# Crystals that contain manganese: calculated net spin moment per atom and formation energy

We computed the net spin moment per atom and formation energy of 6 crystals that contain manganese with PBE+U in VASP. The values are listed below.

```
crystal             net moment per atom (μB)  formation energy (eV/atom)
SrTaMnO5 (C2/c)                         0.00                      -2.953
KMn2Tl2F7 (I4/mmm)                      0.00                      -2.679
KMnOF3 (Pbam)                           0.50                      -2.453
CsBaMnO3 (Cmce)                         0.67                      -2.198
NaMnGe2O6 (C2/c)                        0.40                      -2.107
SrMn4O9 (Pmmn)                          0.86                      -1.975
```

In most cases, a larger net spin moment per atom goes together with a higher formation energy. A comparison of KMnOF3 with NaMnGe2O6 runs against this tendency: KMnOF3 has a larger net spin moment per atom (0.50 μB against 0.40 μB), and yet its formation energy, -2.453 eV/atom, is lower than the -2.107 eV/atom of NaMnGe2O6.